Here are calculated values for 11 tungsten-doped crystals, covering density of states near the Fermi level, substitution energy and distance to the site's neighbours, obtained with r2SCAN+rVV10 using the unnamed code.

```
crystal    crystal structure                                                             defect  DOS within 0.4 eV of the Fermi level (states/eV per atom)  substitution energy (eV)  mean distance to neighbours (Å)
Ta2GaC              P6_3/mmc                                          W-doped, cell of 32 atoms                                                       0.34                     1.309                             2.14
Cr23C6                 Fm-3m                                          W-doped, cell of 29 atoms                                                       0.78                     0.755                             2.58
MoN                   P6_3mc                                          W-doped, cell of 32 atoms                                                       0.36                     0.438                             2.15
Ge2Sb2Te5              P-3m1                                          W-doped, cell of 36 atoms                                                       0.41                     2.553                             2.67
NbMoN2                 P-6m2                                          W-doped, cell of 36 atoms                                                       0.55                     0.372                             2.14
Ta3Au                  Pm-3n                                          W-doped, cell of 32 atoms                                                       1.05                     0.538                             3.00
RuMo                 WC type                                          W-doped, cell of 36 atoms                                                       0.88                     0.070                             2.73
Ti2MoSi2              P4/mbm                                          W-doped, cell of 30 atoms                                                       0.44                     0.260                             2.56
CrIr3             Cu3Au type                                          W-doped, cell of 32 atoms                                                       0.67                    −0.442                             2.70
TaMoS4                 P-6m2  W-doped, +1% biaxial strain in the (0001) plane, cell of 24 atoms                                                       0.32                     0.207                             2.42
VRu                CsCl type                                          W-doped, cell of 32 atoms                                                       1.28                     1.179                             2.72
```

Looking at the density of states near the Fermi level, the extremes are W-doped VRu at 1.28 states/eV per atom and W-doped TaMoS4 at 0.32 states/eV per atom. As a rough rule in this table, the distance to the site's neighbours is larger for crystals whose density of states near the Fermi level is higher, although not every pair follows it. One pair that goes against the trend is W-doped NbMoN2 and W-doped TaMoS4. The density of states near the Fermi level is 0.55 states/eV per atom for W-doped NbMoN2 and 0.32 states/eV per atom for W-doped TaMoS4, while the distance to the site's neighbours is 2.14 Å and 2.42 Å, so the distance to the site's neighbours of W-doped NbMoN2 is smaller despite its higher density of states near the Fermi level.